### Films that contain fluorine compared by electron affinity, mean nearest-neighbour distance and band gap

For 8 films that contain fluorine, the electron affinity, mean nearest-neighbour distance and band gap were calculated with the unnamed code at the r2SCAN level and are given in the table.

```
crystal	crystal structure	film	electron affinity (eV)	mean nearest-neighbour distance (Å)	band gap (eV)
BaCdPF(100)	P4/nmm	10.9 Å	2.50	2.59	1.2
LaOF(0001)	R-3m	13.4 Å	1.32	2.45	4.5
SrF2(110)	fluorite	4.1 Å	0.75	2.37	6.7
CaF2(111)	fluorite	12.6 Å	0.89	2.34	7.6
K2NaAlF6(110)	Fm-3m	8.6 Å	1.58	2.02	6.3
Cs2SiF6(110)	Fm-3m	12.5 Å	0.71	2.00	7.5
Li2SnF6(10-10)	P-31m	8.7 Å	2.82	1.94	6.5
K2SiF6(110)	Fm-3m	5.7 Å	0.81	1.92	7.9
```

The band gap is largest for K2SiF6(110) (7.9 eV) and smallest for BaCdPF(100) (1.2 eV). The mean nearest-neighbour distance and the band gap tend to change in opposite directions: crystals with a larger mean nearest-neighbour distance mostly have a smaller band gap. The trend is broken by CaF2(111) and Li2SnF6(10-10). With 2.34 Å, CaF2(111) has a larger mean nearest-neighbour distance than Li2SnF6(10-10) with 1.94 Å, but the band gap of CaF2(111) (7.6 eV) is larger than that of Li2SnF6(10-10) (6.5 eV).